## Formation energy, band gap and effective hole mass of crystals of four elements, calculated values

I computed the formation energy, band gap and effective hole mass for 11 crystals of four elements with PBEsol, using VASP 6.6.1, and collect the results in the following table.

\begin{tabular}{lrrr}
\hline
crystal & formation energy (eV/atom) & band gap (eV) & hole mass (mₑ) \\
\hline
Al4SbAsP2 (Pm) & -0.365 & 0.5 & 0.25 \\
Y2Sc3InN6 (C2/m) & -1.602 & 0.5 & 0.58 \\
Mg2GeSnAs4 (I-4) & -0.248 & 0.6 & 0.13 \\
Mg2Zn3BeTe6 (P3m1) & -0.490 & 1.5 & 0.28 \\
K2TeBr3Cl3 (R3m) & -1.223 & 2.1 & 1.56 \\
SrCa2Ti3O9 (Amm2) & -3.247 & 2.1 & 1.19 \\
Hf2SnPb3O9 (P4mm) & -2.269 & 2.3 & 0.72 \\
Ba3SrCa2O6 (P-62m) & -2.700 & 2.7 & 0.90 \\
KLaZr2O6 (Amm2) & -3.305 & 3.2 & 1.39 \\
La3Y3Ta2O14 (Pm) & -3.511 & 3.5 & 1.88 \\
CaZrAl2O6 (R32) & -3.191 & 3.7 & 0.97 \\
\hline
\end{tabular}

The formation energy and the effective hole mass tend to move in opposite directions: where the formation energy is higher, the effective hole mass is mostly smaller. Not every pair follows this. For K2TeBr3Cl3 the formation energy is −1.223 eV/atom and for Ba3SrCa2O6 it is −2.700 eV/atom, so K2TeBr3Cl3 has the higher formation energy, yet the effective hole mass of K2TeBr3Cl3, 1.56 mₑ, is larger than that of Ba3SrCa2O6, 0.90 mₑ. The 6 crystals that contain oxygen have a mean effective hole mass of 1.18 mₑ. For the others the mean is 0.56 mₑ. PBEsol usually underestimates band gaps compared with measurement.